The table below lists the lattice parameter c and mean nearest-neighbour distance of 8 crystals of space group Cm that contain gold, which I calculated with r2SCAN in the unnamed plane-wave code. Unlike the other values, the mean atomic mass follows from the chemical formula and not from the calculations.

```
crystal       c (Å)  mean atomic mass (u)  mean nearest-neighbour distance (Å)
Cu2AuSn3     8.9757                 113.4                                2.613
TiAu4Pt4     8.5773                 179.6                                2.736
ZnAu2SnSe3S  7.2722                 105.9                                2.432
InAu         7.0883                 155.9                                2.812
MgAu2SiSe3S  7.0118                  89.4                                2.311
Sc2Nb2AgAu   5.9898                  96.8                                2.948
ZnGaAuSe3    5.8696                  94.8                                2.438
AlInAuAs3    5.6534                  93.9                                2.495
```

If I compare two crystals from the table, the one with the larger lattice parameter c more often than not has the higher mean atomic mass. I would point to MgAu2SiSe3S and ZnGaAuSe3 as a case that goes against this. Although MgAu2SiSe3S has the larger lattice parameter c (7.0118 Å, compared with 5.8696 Å), its mean atomic mass (89.4 u) is lower than that of ZnGaAuSe3 (94.8 u).